This page collects 7 crystals of two elements together with their longitudinal speed of sound, density and entropy at 298 K, which we calculated with PET-OMAD-S using UPET 0.3.1.

```
crystal   structure  longitudinal speed of sound (km/s)  density (g/cm³)  entropy at 298 K (J/(K·mol of atoms))
ScAl3    Cu3Au type                               7.310            3.099                                  23.95
Si5Ge         I-4m2                               7.184            2.889                                  22.12
NiRh3         P-6m2                               5.975           11.905                                  30.59
MgSc      CsCl type                               5.532            2.544                                  32.11
ZnS        wurtzite                               5.387            4.208                                  29.36
Mg3Bi2        P-3m1                               3.196            5.915                                  41.96
PbCl2          Pnma                               2.511            6.003                                  45.37
```

The highest longitudinal speed of sound in the table belongs to ScAl3 (7.310 km/s), and the lowest to PbCl2 (2.511 km/s). On the whole, the longitudinal speed of sound runs against the entropy at 298 K: where the entropy at 298 K is higher, the longitudinal speed of sound tends to be lower. The tendency does not hold for ScAl3 and Si5Ge. Although the entropy at 298 K of ScAl3 is higher (23.95 J/(K·mol of atoms) against 22.12 J/(K·mol of atoms)), its longitudinal speed of sound is higher than that of Si5Ge (7.310 km/s against 7.184 km/s).